For 9 crystals of space group R-3c, we calculated the maximum zone-centre phonon frequency without LO shift, minimum optical phonon frequency and volume per atom with SevenNet-0, running SevenNet. Here is what came out.

```
crystal  max. phonon at Γ, no LO shift (cm⁻¹)  min. optical phonon at Γ (cm⁻¹)  volume per atom (Å³)
KBiO3                                   553.2                           −59.55                 15.50
TiZnO3                                  719.5                          −154.32                 10.59
MgTiO3                                  748.4                          −238.89                 10.52
Y2O3                                    556.9                           135.53                 14.95
Tl2O3                                   492.4                            66.51                 15.07
YTiO3                                   583.6                          −125.92                 11.83
LuYO3                                   626.1                          −197.15                 14.13
In2O3                                   547.5                           114.08                 13.29
Ga2O3                                   650.5                           135.91                 10.05
```

The volume per atom ranges from 10.05 Å³ for Ga2O3 up to 15.50 Å³ for KBiO3. As a rough rule here, the higher the maximum zone-centre phonon frequency without LO shift, the smaller the volume per atom. A case that breaks the pattern is Y2O3 next to In2O3. Its maximum zone-centre phonon frequency without LO shift is higher, 556.9 cm⁻¹ compared with 547.5 cm⁻¹, and still its volume per atom is larger, 14.95 Å³ compared with 13.29 Å³. The volume per atom grows steadily along Ga2O3 10.05 Å³, In2O3 13.29 Å³, Tl2O3 15.07 Å³, where only one element moves down its group. A quick reading guide for the phonon table: negative values mark imaginary frequencies. Where one appears, the structure is not stable in this form.